For 13 crystals of four elements, the densities of states near the Fermi level were calculated with BLYP in SIESTA. The results follow. The geometries come from an earlier relaxation with PBEsol. The column of mean atomic mass derives from composition alone.

\begin{tabular}{lrr}
\hline
crystal & mean atomic mass (u) & DOS within 0.2 eV of the Fermi level (states/eV per atom) \\
\hline
Ca2CdNiO6 (P4/mmm) & 34.73 & 0.65 \\
CoNiRuSi6 (P3m1) & 43.02 & 0.36 \\
MnCo2NiB2 (Cm) & 42.19 & 1.00 \\
MnFeNi5Pt (P4/mmm) & 74.92 & 0.74 \\
Ni2Pd2SiGe (P-6m2) & 71.82 & 0.56 \\
NiPd2PtSi4 (Pm) & 72.37 & 0.26 \\
Y2PBrCl2 (Pmmm) & 59.93 & 0.29 \\
PdPtBiSb (P3m1) & 158.06 & 0.52 \\
KNiS6I (P312) & 46.34 & 0.55 \\
LaFeAsO (P4/nmm) & 71.42 & 0.55 \\
NiIrSiGe (Pmc2\_1) & 87.91 & 0.35 \\
NbCo3Cu3Os (P-4m2) & 81.32 & 1.09 \\
Al4CoNiPt2 (Amm2) & 76.96 & 0.44 \\
\hline
\end{tabular}

Sorting by density of states near the Fermi level gives no consistent order in mean atomic mass. Crystals that contain silicon, 4 in number, show a mean density of states near the Fermi level of 0.38 states/eV per atom, while the others show 0.65 states/eV per atom. Of all entries, NbCo3Cu3Os has the highest density of states near the Fermi level, at 1.09 states/eV per atom. NiPd2PtSi4 has the lowest, at 0.26 states/eV per atom.